Distance to the site's neighbours, maximum gap near the Fermi level and change in volume per atom of point defects in crystals that contain carbon

For this exercise we computed the distance to the site's neighbours, maximum gap near the Fermi level and change in volume per atom of 9 point defects in crystals that contain carbon with GFN1-xTB, using tblite 0.8.0, and collected the results in the following table.

| crystal | crystal structure | defect | mean distance to neighbours (Å) | max. gap near the Fermi level (eV) | change in volume (%) |
|---|---|---|---|---|---|
| SiC | I-4m2 | 3.7% B, +1% biaxial strain in the (001) plane | 1.778 | 1.864 | -0.9 |
| C | I4_1/amd | N-doped, −1% biaxial strain in the (001) plane, cell of 32 atoms | 1.570 | 5.572 | 0.6 |
| GeC7 | P-43m | Sn-doped, cell of 64 atoms | 1.916 | 4.293 | 0.6 |
| SiGe5C6 | P31m | P-doped, cell of 36 atoms | 2.290 | 1.673 | 4.5 |
| Si3PbC4 | P3m1 | Ga-doped, cell of 32 atoms | 2.073 | 1.377 | -1.7 |
| Si4SnC5 | Cm | Al-doped, cell of 30 atoms | 2.051 | 1.844 | 0.9 |
| Si7SnC8 | Cm | N-doped, cell of 32 atoms | 1.963 | 1.907 | -0.5 |
| Si6SnC7 | R3m | 4.76% N | 1.952 | 1.464 | -0.5 |
| Si5SnC6 | P3m1 | N-doped, cell of 36 atoms | 1.941 | 1.767 | -0.5 |

As a rule, though not without exceptions, the crystals whose maximum gap near the Fermi level is larger are those whose distance to the site's neighbours is smaller. Contrary to this tendency, Al-doped Si4SnC5 has a larger maximum gap near the Fermi level than Si6SnC7 with 4.76% N (1.844 eV against 1.464 eV), while its distance to the site's neighbours is larger (2.051 Å against 1.952 Å).